### Calculated maximum gap near the Fermi level, maximum atomic spin moment, change in volume per atom and distance to the site's neighbours of indium-doped crystals

I've put the maximum gap near the Fermi level, maximum atomic spin moment, change in volume per atom and distance to the site's neighbours of 12 indium-doped crystals into the table below. The figures come from PBEsol calculations run in VASP 6.6.1.

```
crystal     crystal structure                      defect  max. gap near the Fermi level (eV)  max. spin moment of an atom (μB)  change in volume (%)  mean distance to neighbours (Å)
BaTiO3                    R3m  In-doped, cell of 35 atoms                                2.42                              0.06                  2.13                             2.14
RbSn2P3O12                R-3  In-doped, cell of 36 atoms                                3.49                              0.06                  2.10                             2.13
ZrHf3O8                  Pmm2  In-doped, cell of 24 atoms                                3.95                              0.12                  1.68                             2.10
CdSi2SnO7                  C2  In-doped, cell of 33 atoms                                2.37                              0.14                  3.77                             2.03
TiNF                   I4_1md  In-doped, cell of 30 atoms                                1.70                              0.22                  2.81                             2.13
MgSe2O5                  Pbcn  In-doped, cell of 32 atoms                                2.53                              0.23                  4.15                             2.05
Li2SiO3                Cmc2_1  In-doped, cell of 36 atoms                                3.89                              0.23                  3.95                             2.04
HfTiO4                 Pmc2_1  In-doped, cell of 24 atoms                                3.30                              0.28                  4.96                             2.10
Hf3Si3N8                   R3  In-doped, cell of 28 atoms                                1.66                              0.36                  1.75                             2.20
PbF2                     Pnma  In-doped, cell of 24 atoms                                2.22                              0.44                 -1.07                             2.41
CuCrO2                   C2/m  In-doped, cell of 32 atoms                                1.29                              2.71                  3.98                             2.14
TiMnO3                    R-3  In-doped, cell of 40 atoms                                0.79                              4.23                  1.00                             2.16
```

There is a general tendency for the maximum gap near the Fermi level to be smaller where the maximum atomic spin moment is larger. The trend breaks down for In-doped Li2SiO3 and In-doped BaTiO3. Although In-doped Li2SiO3 has the larger maximum atomic spin moment of the two (0.23 μB and 0.06 μB), its maximum gap near the Fermi level is larger than that of In-doped BaTiO3 (3.89 eV and 2.42 eV).